## Computed change in volume per atom and distance to the site's neighbours for point defects in crystals that contain selenium

Listed below are 12 point defects in crystals that contain selenium together with their change in volume per atom and distance to the site's neighbours. These values were obtained from LDA calculations in GPAW.

| crystal | crystal structure | defect | change in volume (%) | mean distance to neighbours (Å) |
|---|---|---|---|---|
| MoSe2 | P6_3/mmc | 25% Ca | 5.1 | 2.84 |
| Zn8SeS7 | P3m1 | As-doped, cell of 48 atoms | 0.5 | 2.34 |
| HfSe2 | CdI2 type | Cl-doped, cell of 27 atoms | -1.0 | 2.64 |
| GaCuSe2 | I-42d | Pb-doped, +0.75% biaxial strain in the (001) plane, cell of 32 atoms | 3.3 | 2.85 |
| ZrSe2 | CdI2 type | 11.1% In, +1% biaxial strain in the (0001) plane | -1.0 | 2.75 |
| Sn2SeS3 | Cm | 16.7% As | -3.2 | 2.69 |
| PdSe2 | Pa-3 | 25% Cu | -1.5 | 2.51 |
| Mo2SeS3 | P2_1/m | 16.7% P | -2.3 | 2.39 |
| Sn2Se3S | P3m1 | 25% Bi | -0.2 | 2.83 |
| Bi2Se3 | R-3m | 8.33% Cl | 1.0 | 3.08 |
| PbSe | rock salt | 12.5% I | 3.8 | 3.19 |
| W2Te2SeS | P3m1 | 12.5% Sb | -0.7 | 2.75 |

At 3.19 Å, the distance to the site's neighbours of PbSe with 12.5% I is the largest in this set. That of As-doped Zn8SeS7, at 2.34 Å, is the smallest. As a rule, though not without exceptions, the crystals with the larger distance to the site's neighbours are also those with the larger change in volume per atom. One exception is Sn2SeS3 with 16.7% As, compared with As-doped Zn8SeS7. Although the distance to the site's neighbours of Sn2SeS3 with 16.7% As is larger (2.69 Å against 2.34 Å), its change in volume per atom (-3.2 %) is smaller than that of As-doped Zn8SeS7 (0.5 %). A close match in distance to the site's neighbours does not imply a close match in change in volume per atom. The distance to the site's neighbours of MoSe2 with 25% Ca is 2.84 Å and that of Sn2Se3S with 25% Bi is 2.83 Å, while the corresponding changes in volume per atom are 5.1 % and -0.2 %.